A comparison of density of states near the Fermi level and net spin moment per atom in films that contain cobalt

Calculations with WC in SIESTA provided the density of states near the Fermi level and net spin moment per atom of 11 films that contain cobalt, which are presented in the following table. All structures were first relaxed using PBEsol, and the present calculations were performed on these relaxed structures.

| crystal | crystal structure | film | DOS within 0.2 eV of the Fermi level (states/eV per atom) | net moment per atom (μB) |
|---|---|---|---|---|
| CoNiPd2(110) | Pmm2 | 8.5 Å | 1.2 | 0.8 |
| Co2C(100) | Pnnm | 6.5 Å | 1.0 | 0.3 |
| Co3Mo(0001) | P6_3/mmc | 6.0 Å | 1.0 | 0.4 |
| CoRh(10-10) | NiAs type | 6.8 Å | 1.4 | 1.2 |
| CoNi(110) | P4/mmm | 8.6 Å | 1.3 | 1.2 |
| CoCu(11-20) | WC type | 4.9 Å | 1.1 | 0.8 |
| LaCo2As2(101) | I4/mmm | 3.7 Å | 0.9 | 0.2 |
| VAlCo2(110) | Heusler | 8.0 Å | 0.8 | 0.0 |
| CoNi4(001) | C2/m | 5.2 Å | 1.5 | 0.9 |
| BaCo2As2(101) | I4/mmm | 7.4 Å | 0.6 | 0.0 |
| GaCo3(0001) | P6_3/mmc | 4.0 Å | 1.2 | 1.2 |

Crystals that contain nickel, 3 in number, show a mean net spin moment per atom of 1.0 μB, while the others show 0.5 μB. In the majority of cases, the crystals of higher density of states near the Fermi level are also those of larger net spin moment per atom. CoNi4(001) and CoNi(110) go against this tendency. CoNi4(001) has the higher density of states near the Fermi level of the two (1.5 states/eV per atom against 1.3 states/eV per atom). Yet its net spin moment per atom is smaller: 0.9 μB against 1.2 μB.